For 13 films that contain nitrogen I calculated the work function, mean nearest-neighbour distance, band gap and surface energy with r2SCAN, using the unnamed plane-wave code, and collected the results in the table below.

| crystal | crystal structure | film | work function (eV) | mean nearest-neighbour distance (Å) | band gap (eV) | surface energy (J/m²) |
|---|---|---|---|---|---|---|
| BaN2(010) | C2/c | 8.7 Å | 1.59 | 1.70 | 0.00 | 0.7 |
| NbN(110) | zinc blende | 10.1 Å | 4.20 | 2.01 | 0.00 | 1.0 |
| ZrTi2N2O(110) | I4mm | 4.4 Å | 2.44 | 2.10 | 0.00 | 1.3 |
| ZrN(001) | rock salt | 4.6 Å | 2.59 | 2.22 | 0.00 | 1.6 |
| Hf3CN2(110) | I4/mmm | 4.6 Å | 2.64 | 2.20 | 0.00 | 1.9 |
| Ti2N(001) | I4_1/amd | 8.8 Å | 3.60 | 2.06 | 0.00 | 2.1 |
| YScInN3(100) | Imm2 | 8.4 Å | 3.69 | 2.21 | 0.00 | 2.4 |
| Cr2N(10-10) | P-31m | 16.3 Å | 4.31 | 1.89 | 0.00 | 2.6 |
| ZrHfTiN3(11-20) | P3m1 | 9.4 Å | 2.92 | 2.12 | 0.00 | 2.8 |
| V8N(100) | P4_2/mnm | 4.3 Å | 4.62 | 2.15 | 0.00 | 3.0 |
| Sc4InN5(100) | C2/m | 13.8 Å | 3.29 | 2.13 | 0.00 | 3.4 |
| TiW2CN2(11-20) | P-6m2 | 8.6 Å | 4.49 | 2.09 | 0.00 | 3.5 |
| Ti2CN(10-10) | R-3m | 4.3 Å | 3.99 | 1.96 | 0.00 | 3.5 |

Of all the entries, BaN2(010) has the smallest mean nearest-neighbour distance (1.70 Å), while ZrN(001) has the largest (2.22 Å). In this table I can't see any clear relation between work function and mean nearest-neighbour distance.